Table of density, lattice parameter a and minimum direct gap for crystals of space group R-3m that contain sulfur

Here are 11 crystals of space group R-3m that contain sulfur with their density, lattice parameter a and minimum direct gap. The values were calculated with LDA, using GPAW. Unlike the other columns, the mean atomic mass is simply worked out from the formula and is not a computed result.

```
crystal  density (g/cm³)  a (Å)  mean atomic mass (u)  minimum direct gap (eV)
NaInS2               4.2   3.76                  50.5                      1.9
CsYS2                4.4   3.99                  71.5                      2.4
RbScS2               3.6   3.76                  48.6                      2.4
YAgS2                5.5   3.95                  65.2                      1.9
RbYS2                3.9   3.97                  59.6                      2.7
KYS2                 3.3   3.95                  48.0                      2.7
NaScS2               2.9   3.68                  33.0                      2.3
CsLaS2               4.6   4.25                  84.0                      2.3
RbLaS2               4.2   4.23                  72.1                      2.6
Mg2SeS               3.6   3.72                  39.9                      2.7
AgBiS2               7.7   3.96                  95.2                      1.0
```

The lattice parameter a is largest for CsLaS2 (4.25 Å) and smallest for NaScS2 (3.68 Å). As a rough guide, the crystals whose mean atomic mass is higher are mostly also the ones whose lattice parameter a is larger. The tendency does not hold for NaInS2 and KYS2. Although NaInS2 has a higher mean atomic mass (50.5 u against 48.0 u), its lattice parameter a (3.76 Å) is smaller than that of KYS2 (3.95 Å). Look at KYS2 3.95 Å, RbYS2 3.97 Å, CsYS2 3.99 Å, where just one element goes down the periodic table within its group. The lattice parameter a increases throughout.